The formation energy, mean nearest-neighbour distance and density shown here for 19 crystals of space group Fm-3m were not measured but calculated, with PET-OMat-S as implemented in UPET 0.3.1. The column for the mean atomic mass was determined by the formula of each compound, not by the calculations.

```
crystal     mean atomic mass (u)  formation energy (eV/atom)  mean nearest-neighbour distance (Å)  density (g/cm³)
ScB12                         13                      -0.188                               1.7714             2.86
CoCu3                         62                       0.197                               2.4699             8.93
TaFe3                         87                      -0.102                               2.5599            11.20
TaW3                         183                      -0.081                               2.7823            18.34
Al7Ga                         32                       0.014                               2.8664             3.22
Rb3SbBr6                      86                      -1.408                               3.1529             3.19
Mn3Ge                         59                      -0.160                               2.4830             8.36
Ti6AgAu                       74                      -0.091                               2.8843             7.24
Cs2LiSbI6                    116                      -1.133                               3.2783             4.31
Ti3Sn                         66                      -0.201                               2.8613             6.04
Na2LiScCl6                    31                      -2.011                               2.6897             2.08
K3MoCl6                       43                      -1.666                               2.7737             2.24
Rb2WCl6                       63                      -1.571                               2.6713             3.48
Ga6Mo                         73                       0.020                               2.7711             7.09
Cs2NaAlH6                     32                      -0.250                               2.1312             3.31
K3ScI6                        92                      -1.438                               3.2385             3.17
Li6VCl8                       25                      -1.842                               2.5352             2.27
Li3Bi                         57                      -0.529                               2.9115             5.02
K2AgSbCl6                     52                      -1.386                               2.8849             2.82
```

Crystals with a higher density generally also had a higher formation energy. A comparison of Ti3Sn and Al7Ga gave a contrary result: Ti3Sn had a higher density (6.04 g/cm³, against 3.22 g/cm³ for Al7Ga), but its formation energy was lower (-0.201 eV/atom, against 0.014 eV/atom). A further exception was Rb2WCl6, which had a higher density than ScB12 (3.48 g/cm³ against 2.86 g/cm³), yet its formation energy of -1.571 eV/atom was lower than that of ScB12, at -0.188 eV/atom. For Al7Ga and K3ScI6, the density nearly coincided (3.22 g/cm³ against 3.17 g/cm³), but the formation energy did not (0.014 eV/atom against -1.438 eV/atom). Whether all of these crystals could be prepared was not shown by the calculations, and several existed only in theory.